**Crystals that contain vanadium: maximum atomic spin moments**

For 10 crystals that contain vanadium, the table gives the maximum atomic spin moments that the unnamed code yields at the r2SCAN+D3(BJ) level. A relaxation with r2SCAN precedes these calculations and fixes the structures. The formula alone fixes the mean atomic mass, so the calculations do not affect it.

| crystal | mean atomic mass (u) | max. spin moment of an atom (μB) |
|---|---|---|
| Nb4VSe8 (P6_3/mmc) | 81 | 1.90 |
| ZrTi2VN4 (C2/m) | 37 | 1.62 |
| V2WO6 (P4_2/mnm) | 42 | 1.57 |
| TiNbV2O8 (Cmmm) | 31 | 1.14 |
| BaVO3 (cubic perovskite) | 47 | 0.94 |
| Ba2SrV3O9 (P-3m1) | 44 | 0.93 |
| HfTi2VO8 (Pmm2) | 38 | 0.86 |
| HfVO4 (Cmmm) | 49 | 0.82 |
| HfVSiC (R3m) | 67 | 0.68 |
| ZrVSiC (R3m) | 46 | 0.63 |

Across the table, the mean atomic mass gives no clear guide to the maximum atomic spin moment. For the 3 crystals that contain hafnium, the mean maximum atomic spin moment is 0.79 μB, while the remaining crystals average 1.25 μB.